Values of ionisation energy, mean nearest-neighbour distance, minimum direct gap and surface energy in films that contain sulfur

Here are 15 films that contain sulfur with their ionisation energy, mean nearest-neighbour distance, minimum direct gap and surface energy. The values were calculated with PBE, using Quantum ESPRESSO 7.5.

```
crystal,crystal structure,film,ionisation energy (eV),mean nearest-neighbour distance (Å),minimum direct gap (eV),surface energy (J/m²)
Cd3TeSeS(100),Imm2,4.4 Å,5.4,2.5792,1.6,0.20
CdHgSeS(11-20),R3m,4.3 Å,5.7,2.5280,1.5,0.16
BiS2(001),C2/m,13.2 Å,5.1,2.4235,1.4,0.09
ZnHg2Se2S(010),Cm,4.2 Å,5.6,2.4138,1.5,0.13
MgZn4S5(11-20),R3m,7.8 Å,6.2,2.3064,2.7,0.41
Rb2S(111),antifluorite,13.6 Å,2.9,3.3897,1.9,0.15
Zn5Se2S3(11-20),R3m,5.9 Å,6.0,2.3348,2.4,0.37
SnPb2S3(110),I4/mmm,8.9 Å,4.3,2.8664,0.7,0.24
WSBr(001),F-43m,15.1 Å,4.6,2.4916,0.6,0.25
Zn5Se3S2(100),I-4m2,4.0 Å,5.8,2.3258,2.4,0.26
BeS(110),zinc blende,15.5 Å,6.5,2.0816,3.4,0.62
SiS2(110),I-42d,6.0 Å,6.7,2.0572,2.3,0.56
Zn3Se2S(11-20),P3m1,6.0 Å,5.8,2.3671,2.1,0.36
Li3PSe2S2(110),Fmm2,5.8 Å,5.5,2.2356,2.3,0.27
Cd4Se3S(010),Cm,4.3 Å,6.0,2.5463,2.2,0.21
```

The mean nearest-neighbour distance ranges from 2.0572 Å for SiS2(110) up to 3.3897 Å for Rb2S(111). The surface energy and the mean nearest-neighbour distance mostly move in opposite directions here, with a higher surface energy usually meaning a smaller mean nearest-neighbour distance. Compare SnPb2S3(110) with BiS2(001): the surface energy is 0.24 J/m² for SnPb2S3(110) and 0.09 J/m² for BiS2(001), so SnPb2S3(110) has the higher surface energy. Even so, its mean nearest-neighbour distance of 2.8664 Å is larger than the 2.4235 Å of BiS2(001). Another pair that does not fit is Cd4Se3S(010) and ZnHg2Se2S(010). Although Cd4Se3S(010) has the higher surface energy, at 0.21 J/m² versus 0.13 J/m², its mean nearest-neighbour distance is larger: 2.5463 Å against 2.4138 Å for ZnHg2Se2S(010).